Computed band gap, static permittivity and refractive index of crystals that contain iodine

This table covers 12 crystals that contain iodine. The columns give band gap, static permittivity and refractive index, calculated with PBE+D3(BJ) using the unnamed plane-wave code.

\begin{tabular}{lrrrr}
\hline
crystal & structure & band gap (eV) & static relative permittivity & long-wavelength refractive index \\
\hline
ZrHfP2I2 & Pm & 1.427 & 18.98 & 3.451 \\
ZrPI & P3m1 & 1.433 & 19.73 & 3.544 \\
Zr3HfP4I4 & P3m1 & 1.436 & 19.35 & 3.497 \\
HfPI & P3m1 & 1.498 & 18.27 & 3.358 \\
BiSbS2I2 & Pmn2\_1 & 1.573 & 44.34 & 3.263 \\
BiSI & Pnma & 1.731 & 36.43 & 3.226 \\
SbI3 & R-3 & 2.006 & 16.23 & 2.750 \\
CaPb3I8 & P-3m1 & 2.643 & 12.83 & 2.357 \\
BeI2 & Ibam & 3.784 & 4.90 & 1.984 \\
Be2I3Br & Cm & 4.083 & 4.64 & 1.919 \\
BeIBr & Ima2 & 4.459 & 4.44 & 1.864 \\
Be2IBr3 & Cm & 4.872 & 4.22 & 1.807 \\
\hline
\end{tabular}

- Sorting by the refractive index roughly sorts the crystals by the band gap in reverse.
- One exception involves ZrPI and ZrHfP2I2. Of the two, ZrPI has the higher refractive index, 3.544 to 3.451. Its band gap, at 1.433 eV, is larger than the 1.427 eV of ZrHfP2I2.
- For the band gap, ZrHfP2I2 marks the low end of the table and Be2IBr3 the high end.

Some of these crystals exist only on paper. Calculations like these cannot show which of them can be made.